In the table I have put together the effective electron mass, minimum direct gap, formation energy and effective hole mass of 6 crystals of space group Cm. I calculated every value myself in VASP at the PBEsol level.

```
crystal      electron mass (mₑ)  minimum direct gap (eV)  formation energy (eV/atom)  hole mass (mₑ)
CaMg2CdO4                 0.315                      1.9                      -2.275             2.5
Sc2Al3InN6                0.554                      1.9                      -1.245             0.9
ZnCd3Te4                  0.065                      0.7                      -0.369             0.2
Cd4HgTe5                  0.030                      0.3                      -0.330             0.1
Al2In3As5                 0.035                      0.4                      -0.282             0.1
Ag2HgSiTe3S               0.091                      0.3                      -0.126             0.1
```

When I compared the formation energy with the effective hole mass, a higher formation energy was most of the time linked to a smaller effective hole mass. I split the table into the 3 crystals that contain tellurium and the rest. The first group has a mean formation energy of -0.275 eV/atom, the second one of -1.267 eV/atom. The formation energy ranges from -2.275 eV/atom for CaMg2CdO4 to -0.126 eV/atom for Ag2HgSiTe3S.